## Volume per atom and density for a set of crystals that contain tantalum

Calculations with PBE in VASP 6.6.1 provide the volume per atom and density of the 7 crystals that contain tantalum shown in the table below. Unlike the other quantities, the mean atomic mass is not calculated but derived from the chemical formula.

| crystal | mean atomic mass (u) | volume per atom (Å³) | density (g/cm³) |
|---|---|---|---|
| Sr2Ta (P6/mmm) | 119 | 30.60 | 6.44 |
| La4TaO (F-43m) | 125 | 28.33 | 7.35 |
| TaBr3F (Pm-3m) | 88 | 21.97 | 6.65 |
| TaAlCl6 (R-3m) | 53 | 20.86 | 4.18 |
| ScTa3F (P-6m2) | 121 | 20.72 | 9.73 |
| LiTaO2 (P-3m1) | 55 | 9.83 | 9.29 |
| Ta2H3 (C2/m) | 73 | 8.73 | 13.89 |

As a rule, though with some exceptions, the crystals with a higher density are those with a smaller volume per atom. La4TaO departs from this trend. Its density is higher than that of TaAlCl6 (7.35 g/cm³ against 4.18 g/cm³), yet its volume per atom is larger (28.33 Å³ against 20.86 Å³). The atoms of La4TaO are heavier on average than those of TaAlCl6, at 125 u compared with 53 u. Because density equals the mean atomic mass divided by the volume per atom, this is sufficient to make La4TaO the denser of the two, even though its volume per atom is larger.